### Computed gap between filled and empty levels and maximum shift of a host atom for oxygen interstitials

The table covers 7 oxygen interstitials. Each row gives the gap between filled and empty levels and maximum shift of a host atom as calculated with LDA in the unnamed plane-wave code.

```
crystal,crystal structure,defect,gap between filled and empty levels (eV),max. shift of a host atom (Å)
La2I3Cl3,Amm2,"O interstitial, cell of 25 atoms",1.604,0.858
SiO2,P3_221,"O interstitial, cell of 28 atoms",4.899,0.891
CsCaH3,R-3m,"O interstitial, −1% biaxial strain in the (111) plane, cell of 46 atoms",2.601,1.074
LiNbO2,P6_3/mmc,"O interstitial, cell of 33 atoms",1.219,0.217
K2TaNbO6,P4/mmm,"O interstitial, cell of 31 atoms",0.255,0.313
BaTiO3,Amm2,"O interstitial, +2.4% biaxial strain in the (001) plane, cell of 31 atoms",1.962,0.625
ZnBe5O6,Cm,"O interstitial, cell of 37 atoms",4.606,0.658
```

There is a tendency for the maximum shift of a host atom to be larger where the gap between filled and empty levels is larger. An exception to this is the O interstitial in SiO2 compared with the O interstitial in CsCaH3. Its gap between filled and empty levels is larger (4.899 eV against 2.601 eV), and still its maximum shift of a host atom (0.891 Å) is smaller than that of the O interstitial in CsCaH3 (1.074 Å). The O interstitial in CsCaH3 has the largest maximum shift of a host atom in the table at 1.074 Å, and the O interstitial in LiNbO2 the smallest maximum shift of a host atom at 0.217 Å.